# Point defects in crystals that contain sulfur: outward shift of the neighbours and defect formation energy

For 12 point defects in crystals that contain sulfur, the outward shift of the neighbours and defect formation energy were calculated with PBE+D3(BJ) using VASP 6.6.1, and the results are collected below.

| crystal | crystal structure | defect | mean outward shift of neighbours (Å) | defect formation energy (eV) |
|---|---|---|---|---|
| WMo3Se4S4 | P3m1 | S vacancy (site 2 of 4), cell of 35 atoms | 0.005 | 3.413 |
| PtSnSe2S2 | P3m1 | Se-on-Pt antisite, cell of 24 atoms | 0.138 | 1.645 |
| TaMo3Te3S5 | Pm | Ta-on-Te antisite (site 1 of 3), cell of 24 atoms | −0.121 | 2.297 |
| Mo4Se3S5 | P3m1 | S vacancy (site 4 of 5), cell of 35 atoms | 0.001 | 3.354 |
| WMoTeS3 | P3m1 | Mo vacancy, cell of 23 atoms | 0.029 | 6.675 |
| WMoSeS3 | P3m1 | W-on-Mo antisite, cell of 24 atoms | 0.003 | 0.159 |
| PtS2 | CdI2 type | S-on-Pt antisite, cell of 27 atoms | 0.088 | 0.730 |
| WMoTe2S2 | P3m1 | W-on-Mo antisite (next to 6 S), cell of 36 atoms | −0.006 | 0.157 |
| TaMoSe2S2 | P3m1 | Se vacancy (next to 3 Ta), cell of 23 atoms | 0.149 | 2.513 |
| In2SeS | P-3m1 | In-on-S antisite, −1.5% biaxial strain in the (0001) plane, cell of 32 atoms | −0.016 | 3.087 |
| Mo2TeSe2S | P3m1 | Se vacancy (site 1 of 2), +1.6% biaxial strain in the (0001) plane, cell of 23 atoms | −0.053 | 3.298 |
| InS | P-6m2 | In vacancy (site 1 of 2), +3% biaxial strain in the (0001) plane, cell of 31 atoms | 0.030 | 3.085 |

Of all the crystals listed, the Se vacancy in TaMoSe2S2 comes out with the largest outward shift of the neighbours (0.149 Å), while the Ta-on-Te antisite in TaMo3Te3S5 has the smallest (−0.121 Å). The outward shift of the neighbours does not follow the defect formation energy in any clear way here. On average, the outward shift of the neighbours comes to −0.038 Å for the 4 crystals that contain tellurium and to 0.050 Å for the remaining ones.

The defects are neutral, and their energies are for atoms exchanged with the pure elements.